### Grüneisen parameter and Poisson's ratio in a set of crystals that contain tantalum

We consider 10 crystals that contain tantalum. Their Grüneisen parameter and Poisson's ratio were calculated with UPET at the PET-OMAD-S level and are listed below.

| crystal | Grüneisen parameter at 300 K | Poisson's ratio |
|---|---|---|
| TaSiC2 (P-4m2) | 0.6 | 0.329 |
| TiTaCN (P4/mmm) | 1.2 | 0.264 |
| LiTaO3 (P6_322) | 1.6 | 0.218 |
| Hf3TaC4 (Pm-3m) | 1.7 | 0.224 |
| HfTa2C3 (I4/mmm) | 1.8 | 0.257 |
| Zr2TaC3 (I4/mmm) | 1.8 | 0.223 |
| TiTa2C3 (Immm) | 1.8 | 0.253 |
| TaNbC2 (P-3m1) | 1.8 | 0.261 |
| TiTaRuW (F-43m) | 1.9 | 0.340 |
| TaMo2B6 (R-3m) | 2.5 | 0.249 |

No clear connection between the Grüneisen parameter and the Poisson's ratio can be seen among these crystals. The Poisson's ratio ranges from 0.218 for LiTaO3 to 0.340 for TiTaRuW.